## Computed density, volume per atom and formation energy of crystals of space group C2

Each row holds one of 6 crystals of space group C2. The columns give the density, volume per atom and formation energy, calculated with MACE-MPA-0 in MACE 0.3.16.

| crystal | density (g/cm³) | volume per atom (Å³) | formation energy (eV/atom) |
|---|---|---|---|
| TiGeO4 | 2.463 | 20.73 | -2.481 |
| SnO2 | 3.010 | 27.71 | -1.452 |
| Zn2GeO3 | 5.400 | 12.88 | -1.375 |
| Ga6AsP5 | 4.208 | 21.31 | -0.420 |
| TiTa2Si4Ge2 | 8.293 | 14.85 | -0.413 |
| Cu4PdSn | 9.383 | 14.14 | -0.089 |

As a rule, a higher density comes with a smaller volume per atom. The trend is clear but not strict. Against the trend, the volume per atom of SnO2 is larger than that of TiGeO4, at 27.71 Å³ against 20.73 Å³. This holds although the density of SnO2 is higher, at 3.010 g/cm³ against 2.463 g/cm³. A larger volume per atom would lower the density of SnO2. Heavier atoms raise it again. The mean atomic mass is 50.2 u for SnO2 and 30.7 u for TiGeO4. The mass wins, and SnO2 is the denser of the two. A mean volume per atom of 16.15 Å³ holds for the 3 crystals that contain germanium. The remaining crystals give a mean of 21.05 Å³. SnO2 has the largest volume per atom, with 27.71 Å³. Zn2GeO3 has the smallest, with 12.88 Å³.